The table below lists the density of states near the Fermi level and mean nearest-neighbour distance of 10 single layers that contain tellurium, calculated with LDA in SIESTA.

\begin{tabular}{lrr}
\hline
crystal & DOS within 0.2 eV of the Fermi level (states/eV per atom) & mean nearest-neighbour distance (Å) \\
\hline
Re2TeSeS2 & 0.254 & 2.45 \\
CdSnTeSe & 0.257 & 2.74 \\
ReMoTe4 & 0.352 & 2.69 \\
HfPtTe2S2 & 0.384 & 2.52 \\
In2Te3 & 0.401 & 2.90 \\
SiSnTe & 0.422 & 2.88 \\
TiGePTe2 & 0.441 & 2.65 \\
ReTe2 & 0.803 & 2.69 \\
TaTe2 & 1.018 & 2.78 \\
NbTeSe & 1.045 & 2.66 \\
\hline
\end{tabular}

NbTeSe tops the table for density of states near the Fermi level with 1.045 states/eV per atom, while Re2TeSeS2 comes last with 0.254 states/eV per atom. In this table, the density of states near the Fermi level and the mean nearest-neighbour distance show no clear relationship.